# Calculated volume per atom and minimum direct gap of crystals of three elements

The table lists the volume per atom and minimum direct gap of 15 crystals of three elements, calculated with AM05 in VASP.

```
crystal          structure  volume per atom (Å³)  minimum direct gap (eV)
AlBN2                P-4m2                 8.052                    2.934
MgWN2             P6_3/mmc                 9.611                    1.728
Y2Al3N5               R-3m                10.666                    1.479
Zr3HfO8              Pm-3m                10.767                    3.363
ZrHfO4               P-4m2                10.958                    4.342
GeSnO4               I-4m2                12.296                    1.809
KNbO3     cubic perovskite                12.699                    2.168
Ba2ZrO4             I4/mmm                16.680                    3.131
KLaO2                 R-3m                18.434                    3.852
ZrHf3S8              P-42m                19.748                    0.801
LiAlS2               I-42d                19.865                    3.542
Al3AsP2               P3m1                21.314                    2.388
Pb2SeS              P4/mmm                27.366                    0.183
Ga2CdTe4               I-4                32.209                    1.144
Cs2HfCl6             Fm-3m                33.795                    4.265
```

The volume per atom does not follow the minimum direct gap in any clear way for these crystals.